This entry gives density, formation energy and mean nearest-neighbour distance for 18 crystals that contain tungsten. The values come from WC calculations in SIESTA. The mean atomic mass is not a calculated result. It follows from the formula.

```
crystal	structure	density (g/cm³)	mean atomic mass (u)	formation energy (eV/atom)	mean nearest-neighbour distance (Å)
NbW3	Cmmm	16.483	161	-0.0510	2.7345
HfTiWN3	P3m1	12.122	75	-1.4947	2.1629
WMoSe6	P4mm	4.741	94	0.2136	2.3519
TaCo6W	P4/mmm	13.036	90	-0.1867	2.5073
WO2	rutile	10.843	72	-2.0265	1.9701
NaWH3O	P-1	6.008	38	-0.5276	1.8963
Al4CuW	I4/mmm	5.554	59	-0.1147	2.5915
W3Mo2Si10	Fmmm	8.420	68	-0.4726	2.6008
Ag3W5	C2/m	15.915	155	0.6270	2.6307
CrW2MoO12	Pmm2	5.377	44	-1.9965	1.7629
ZrWO5	I4mm	4.328	51	-2.6500	1.8699
W2MoN3	P-6m2	13.778	84	-0.5659	2.1662
W2MoO9	Cmmm	5.598	51	-2.1897	1.9029
WMoO6	P4mm	5.569	47	-2.1093	1.8254
TiWN	P3m1	11.298	82	-1.0423	2.0832
VW3O8	C2/m	9.470	61	-2.2275	1.9542
HfWO5	Pmma	8.387	63	-2.8270	1.9163
TaW2N3	P-62m	15.787	98	-0.8447	2.1992
```

A larger mean nearest-neighbour distance mostly goes with a higher mean atomic mass in this table. Al4CuW goes against this: its mean nearest-neighbour distance is larger than that of TiWN (2.5915 Å against 2.0832 Å), yet its mean atomic mass is lower (59 u against 82 u). W3Mo2Si10 and Ag3W5 have nearly the same mean nearest-neighbour distance, 2.6008 Å and 2.6307 Å. Their mean atomic mass differs clearly: 68 u for W3Mo2Si10, 155 u for Ag3W5. Mean nearest-neighbour distance ranges from 1.7629 Å for CrW2MoO12 to 2.7345 Å for NbW3.